## Elastic constant C12, elastic constant C11 and Young's modulus of crystals of space group P3m1

The table below lists elastic constant C12, elastic constant C11 and Young's modulus for 8 crystals of space group P3m1. All values were calculated with PET-OMAD-S in UPET.

```
crystal,C12 (GPa),C11 (GPa),Young's modulus (GPa)
Hf2NbC2N,133.74,465,408.8
CdSiN2,101.86,232,175.8
NbSi3C4,96.55,383,174.4
InCuAu2Sb,94.39,122,30.6
Zn3Hg3TeS5,48.44,84,54.3
Al2InSbP2,48.04,98,71.1
Ga6As5P,40.31,124,95.7
GaIn2Te2Se,35.74,73,49.1
```

Hf2NbC2N has the highest Young's modulus in the table, at 408.8 GPa. InCuAu2Sb has the lowest, at 30.6 GPa. Crystals with a higher elastic constant C11 mostly have a higher Young's modulus as well. It is a tendency, not a strict rule. InCuAu2Sb is one case that doesn't fit. Its elastic constant C11 of 122 GPa is higher than the 84 GPa of Zn3Hg3TeS5. Its Young's modulus of 30.6 GPa is lower than the 54.3 GPa of Zn3Hg3TeS5. The mean Young's modulus is 50.3 GPa for the 3 crystals that contain indium. It is 181.8 GPa for all others.